### Table of mean nearest-neighbour distance and density for elemental crystals

The table lists the mean nearest-neighbour distance and density of 16 elemental crystals, calculated with PW91 in SIESTA 5.4.2.

```
crystal  structure  mean nearest-neighbour distance (Å)  density (g/cm³)
Li             bcc                                 2.96              0.6
C          diamond                                 1.56              3.4
Ti            R-3m                                 2.88              4.6
Ti          I4/mmm                                 2.83              4.6
Ti          P6/mmm                                 2.71              4.6
Se          P3_121                                 2.48              4.7
As            R-3m                                 2.57              5.4
Te          P3_221                                 2.95              6.1
Te          P3_121                                 2.95              6.1
V              bcc                                 2.60              6.2
Sb            R-3m                                 2.96              6.3
Nb          P6/mmm                                 2.68              8.3
Cu             fcc                                 2.56              8.9
Ni             fcc                                 2.48              9.0
Bi            R-3m                                 3.11              9.4
Ag             fcc                                 2.95              9.9
```

Ag has the highest density in the table (9.9 g/cm³) and Li the lowest (0.6 g/cm³). Across this table, the density gives no clear guide to the mean nearest-neighbour distance.